Elastic constant C11, heat capacity at 300 K and elastic constant C12 for a set of crystals of space group I-4m2

We calculated the elastic constant C11, heat capacity at 300 K and elastic constant C12 for 19 crystals of space group I-4m2 and collected the results in the table below. The method was PBEsol, and the program was VASP.

| crystal | C11 (GPa) | isobaric heat capacity at 300 K (J/(K·mol of atoms)) | C12 (GPa) |
|---|---|---|---|
| ZnCd2Te3 | 70 | 24.4 | 24.33 |
| ZnCd2Te2S | 80 | 24.0 | 27.98 |
| GaIn2As3 | 104 | 23.7 | 26.70 |
| AlGa2SbAs2 | 120 | 23.2 | 24.37 |
| Al2GaSb2As | 109 | 23.0 | 24.44 |
| AlGa2As3 | 134 | 22.9 | 26.08 |
| GaIn2AsP2 | 120 | 22.9 | 28.92 |
| Zn2BeSe3 | 121 | 22.7 | 31.03 |
| Al2InAs2N | 148 | 21.9 | 71.85 |
| Ga3P2N | 202 | 21.2 | 42.10 |
| Al3As2N | 179 | 21.0 | 56.21 |
| AlGa2P2N | 195 | 20.7 | 42.56 |
| Ga3AsN2 | 201 | 20.7 | 88.16 |
| Zn2CdO3 | 185 | 20.6 | 81.04 |
| Si5Ge | 178 | 20.5 | 32.19 |
| Al2BAsP2 | 176 | 20.1 | 36.04 |
| Si5C | 197 | 19.0 | 63.44 |
| ScTaO4 | 399 | 18.9 | 102.13 |
| B3PN2 | 613 | 11.5 | 52.51 |

Looking down the elastic constant C12 column, we found the largest value for ScTaO4 (102.13 GPa) and the smallest for ZnCd2Te3 (24.33 GPa). When we sorted the crystals by elastic constant C11, the elastic constant C12 mostly rose along with it: where the elastic constant C11 was higher, the elastic constant C12 was usually higher too. The trend did not hold for every pair. Ga3P2N had the higher elastic constant C11 (202 GPa against 148 GPa), yet its elastic constant C12 (42.10 GPa) was lower than that of Al2InAs2N (71.85 GPa). We found a further exception when we compared B3PN2 with Zn2CdO3. The elastic constant C11 of B3PN2 was higher, at 613 GPa against 185 GPa, while its elastic constant C12 was lower, at 52.51 GPa against 81.04 GPa. A close look at Ga3P2N and Ga3AsN2 was useful. Their elastic constant C11 was almost equal, 202 GPa and 201 GPa, yet the elastic constant C12 was 42.10 GPa for Ga3P2N and 88.16 GPa for Ga3AsN2.